**Calculated work function and density of states near the Fermi level of films that contain ruthenium**

The table below lists the work function and density of states near the Fermi level of 6 films that contain ruthenium, as calculated with PBEsol in CP2K. All crystal structures had been relaxed with r2SCAN before the present calculations were made.

```
crystal	crystal structure	film	work function (eV)	DOS within 0.2 eV of the Fermi level (states/eV per atom)
PtRu(11-20)	WC type	8.2 Å	5.13	1.417
NiRu(110)	P4/mmm	5.4 Å	5.01	1.632
Al3Ni2Ru(100)	Cmmm	8.1 Å	4.90	0.562
V2RuMo(110)	Heusler	8.5 Å	4.87	0.861
RuRe3(100)	Imm2	8.2 Å	4.70	0.754
TiRu(110)	CsCl type	17.2 Å	4.65	0.500
```

In general, crystals with a larger work function also have a higher density of states near the Fermi level, although the relation is not strict. This does not hold for PtRu(11-20) and NiRu(110). The work function is 5.13 eV for PtRu(11-20) and 5.01 eV for NiRu(110), whereas the density of states near the Fermi level is 1.417 states/eV per atom for PtRu(11-20) and 1.632 states/eV per atom for NiRu(110), so that the density of states near the Fermi level of PtRu(11-20) is lower. The largest work function in the table belongs to PtRu(11-20) (5.13 eV). The smallest belongs to TiRu(110) (4.65 eV).